Values of maximum atomic spin moments for 9 crystals that contain selenium follow. They were calculated with LDA in CP2K. Structures were relaxed beforehand with PBE. Unlike the other columns, the mean atomic mass is taken from the formula.

| crystal | max. spin moment of an atom (μB) | mean atomic mass (u) |
|---|---|---|
| ZnNiSeS (Cm) | 0.000 | 58.78 |
| V2SeI2O (P4mm) | 1.558 | 75.11 |
| Fe6TeSe5 (R32) | 2.916 | 71.46 |
| Sc2FeSe4 (spinel) | 3.466 | 65.95 |
| CrSe (wurtzite) | 4.123 | 65.48 |
| Rb2MnSe2 (Ibam) | 4.624 | 76.76 |
| Sc2MnSe4 (spinel) | 4.628 | 65.82 |
| MnZnSe2 (P3m1) | 4.784 | 69.56 |
| Mn3SeS2 (I-4m2) | 4.811 | 51.32 |

Maximum atomic spin moment and mean atomic mass show no clear relation in this table. Averaged over the 4 crystals that contain manganese, the maximum atomic spin moment is 4.712 μB. Over the others it is 2.413 μB.